### Results for sheets that contain hafnium: ionisation energy and band gap

Calculated values of ionisation energy and band gap are given below for 17 sheets that contain hafnium. All calculations were performed with rev-vdW-DF2 in CP2K. The geometries used here were obtained from an earlier relaxation with PBE+D3(BJ).

```
crystal	form	ionisation energy (eV)	band gap (eV)
ZrHfN2Cl2	2 layers	6.8	2.04
ZrHfSn2S8	2 layers	6.8	1.22
Zr2HfS6	single layer	6.7	1.12
ZrHf3S8	single layer	6.6	1.19
ZrHfS4	2 layers	6.6	1.06
HfS2	3 layers	6.5	1.15
Hf3TiS8	single layer	6.4	0.64
ZrHf2Ti2S10	2 layers	6.4	0.53
Hf2TiS6	single layer	6.3	0.58
HfPtS4	2 layers	6.2	0.99
ZrHf2Se2S4	single layer	6.1	0.83
Hf3Se2S4	single layer	6.1	0.87
ZrHf2Se4S2	single layer	5.9	0.56
Hf3Se5S	single layer	5.8	0.69
ZrHf2Se6	single layer	5.7	0.47
HfSe2	single layer	5.7	0.62
ZrHfSe4	2 layers	5.7	0.33
```

A mean ionisation energy of 5.9 eV is found for the 7 crystals that contain selenium. For the others, the mean is 6.5 eV. Where the ionisation energy is higher, the band gap is usually larger too.

Not all crystals follow this pattern. For ZrHf2Ti2S10, the ionisation energy is 6.4 eV and thus higher than the 5.8 eV of Hf3Se5S, while the band gap of ZrHf2Ti2S10 (0.53 eV) is smaller than that of Hf3Se5S (0.69 eV). Another exception is found for Hf3TiS8 and Hf3Se2S4. Although Hf3TiS8 has the higher ionisation energy (6.4 eV against 6.1 eV), its band gap of 0.64 eV is smaller than that of Hf3Se2S4 (0.87 eV).